**Table of work function and density of states near the Fermi level for films with (010) faces**

The work function and density of states near the Fermi level below were calculated for 10 films with (010) faces with vdW-DF-C09, using SIESTA. Relaxation of the structures was done earlier with PBEsol, not with the method used here.

```
crystal,crystal structure,film,work function (eV),DOS within 0.2 eV of the Fermi level (states/eV per atom)
Ti2SiGe(010),Cmmm,4.3 Å,3.492,0.5
Zr2ZnAl2Ni(010),C2/m,7.6 Å,3.753,0.9
ZrRuP(010),Pnma,5.8 Å,3.917,0.7
Al3Ag(010),R-3m,7.2 Å,3.969,0.3
PdPtSiGe(010),Pmc2_1,12.2 Å,4.323,0.4
HfTiSi4(010),Amm2,3.6 Å,4.480,1.1
TaW3(010),Cmmm,4.5 Å,4.523,1.1
TiSi2(010),Fddd,10.2 Å,4.549,0.6
Si5C3(010),Cm,4.8 Å,4.664,0.1
RuWO4(010),Cmmm,13.7 Å,5.378,0.5
```

Similar work function does not mean similar density of states near the Fermi level: TaW3(010) and TiSi2(010) have 4.523 eV and 4.549 eV, but 1.1 states/eV per atom and 0.6 states/eV per atom. No clear trend connects work function with density of states near the Fermi level in this table.